### Table of crystals that contain gallium with minimum direct gaps

I computed minimum direct gaps for 8 crystals that contain gallium with HSE06, using the unnamed code. The results are in the table. Structural relaxation was done separately, with rVV10. The mean atomic mass follows from the formula alone.

<table>
<tr><th>crystal</th><th>mean atomic mass (u)</th><th>minimum direct gap (eV)</th></tr>
<tr><td>AlGaBN3 (P-3m1)</td><td>24.92</td><td>2.68</td></tr>
<tr><td>AlGaBN3 (Amm2)</td><td>24.92</td><td>3.33</td></tr>
<tr><td>ScGaBN3 (Amm2)</td><td>27.92</td><td>2.30</td></tr>
<tr><td>AlGa2BN4 (Cm)</td><td>29.16</td><td>3.11</td></tr>
<tr><td>GaBP2 (P-6m2)</td><td>35.62</td><td>0.85</td></tr>
<tr><td>GaInBN3 (Amm2)</td><td>39.56</td><td>1.54</td></tr>
<tr><td>ScGaGe2S5 (P3m1)</td><td>46.69</td><td>1.28</td></tr>
<tr><td>GaP (P6_3/mmc)</td><td>50.35</td><td>1.56</td></tr>
</table>

- AlGaBN3 (Amm2) has the largest minimum direct gap in the table, 3.33 eV. GaBP2 has the smallest, 0.85 eV.
- The mean atomic mass and the minimum direct gap tend to move in opposite directions here.
- One exception: GaP has a higher mean atomic mass than GaBP2, 50.35 u against 35.62 u, but its minimum direct gap is larger, 1.56 eV against 0.85 eV.
- Mean minimum direct gap: 3.04 eV for the 3 crystals that contain aluminium, 1.51 eV for the rest.